This table gives calculated values of the defect formation energy, outward shift of the neighbours and maximum shift of a host atom for 7 point defects in crystals that contain aluminium. All values come from SevenNet-l3i5 calculations run in SevenNet 0.13.0.

```
crystal       crystal structure                                              defect  defect formation energy (eV)  mean outward shift of neighbours (Å)  max. shift of a host atom (Å)
Sc2AlInN4                    Cm                 Sc-on-Al antisite, cell of 32 atoms                         -1.87                                  0.10                            0.1
LaAl2Pb2                  P-3m1                 Al-on-Pb antisite, cell of 30 atoms                         -0.47                                 -0.53                            1.2
Al3Ga2Sb2As3                 Cm  Al-on-Ga antisite (next to 4 As), cell of 30 atoms                         -0.28                                 -0.01                            0.0
AlIn3SbN3                  Pmm2                 Al-on-Sb antisite, cell of 32 atoms                          0.62                                 -0.12                            0.4
Al6CoPt3                   P3m1   Co-on-Al antisite (site 4 of 6), cell of 30 atoms                          1.87                                 -0.04                            0.2
Ti2AlC                 P6_3/mmc                        Al vacancy, cell of 31 atoms                          2.35                                  0.01                            0.0
Al5As3P2                    R3m           P vacancy (site 2 of 2), cell of 39 atoms                          3.90                                 -0.30                            0.8
```

The maximum shift of a host atom and the outward shift of the neighbours tend to move in opposite directions in this table, although not every pair of crystals follows the pattern. One exception is the Sc-on-Al antisite in Sc2AlInN4, whose maximum shift of a host atom of 0.1 Å is larger than the 0.0 Å of the Al-on-Ga antisite in Al3Ga2Sb2As3, whilst its outward shift of the neighbours, 0.10 Å, is larger than -0.01 Å.

The defects are neutral, and their energies are given for atoms exchanged with the pure elements.